# Computed maximum shift of a host atom and gap between filled and empty levels across point defects in crystals that contain tungsten

Here are 13 point defects in crystals that contain tungsten with their maximum shift of a host atom and gap between filled and empty levels, all calculated with r2SCAN+D3(BJ) in the unnamed code.

| crystal | crystal structure | defect | max. shift of a host atom (Å) | gap between filled and empty levels (eV) |
|---|---|---|---|---|
| WMo2S6 | – | Mo-on-W antisite, sheet, cell of 36 atoms | 0.01 | 1.7 |
| WMo3Se8 | P-6m2 | W-on-Mo antisite (site 1 of 2), cell of 48 atoms | 0.01 | 1.0 |
| W3MoS8 | P-6m2 | Mo-on-W antisite (site 2 of 2), cell of 48 atoms | 0.01 | 0.9 |
| WMo3S8 | Pmm2 | S vacancy (site 4 of 4), cell of 23 atoms | 0.04 | 0.3 |
| WS2 | P6_3/mmc | S vacancy, +2.4% biaxial strain in the (0001) plane, cell of 23 atoms | 0.04 | 0.3 |
| WSeS | P-6m2 | S vacancy (site 2 of 2), cell of 47 atoms | 0.04 | 0.4 |
| W2MoSeS5 | – | S vacancy (site 3 of 5), sheet, cell of 26 atoms | 0.07 | 1.0 |
| WMoS4 | P-3m1 | W vacancy, cell of 47 atoms | 0.09 | 0.0 |
| WMoSe2S2 | P3m1 | S vacancy (site 1 of 4), cell of 35 atoms | 0.11 | 0.1 |
| W4Se5S3 | Cm | S-on-W antisite (site 4 of 4), cell of 24 atoms | 0.12 | 0.1 |
| W2Mo2Se3S5 | P3m1 | W vacancy (next to 6 S), cell of 35 atoms | 0.31 | 0.0 |
| W2Mo3Se7S3 | Cm | W vacancy (next to 2 S and 4 Se), cell of 29 atoms | 0.47 | 0.1 |
| WMo3Se6S2 | Cm | Mo vacancy (site 1 of 3), cell of 23 atoms | 0.50 | 0.2 |

I see a tendency for the maximum shift of a host atom to be smaller in crystals whose gap between filled and empty levels is larger. Against this tendency, the Mo vacancy in WMo3Se6S2 has a larger gap between filled and empty levels than the W vacancy in WMoS4 (0.2 eV against 0.0 eV) and yet a larger maximum shift of a host atom (0.50 Å against 0.09 Å). The crystals that contain selenium (8 of them) have a mean maximum shift of a host atom of 0.20 Å, the others one of 0.04 Å.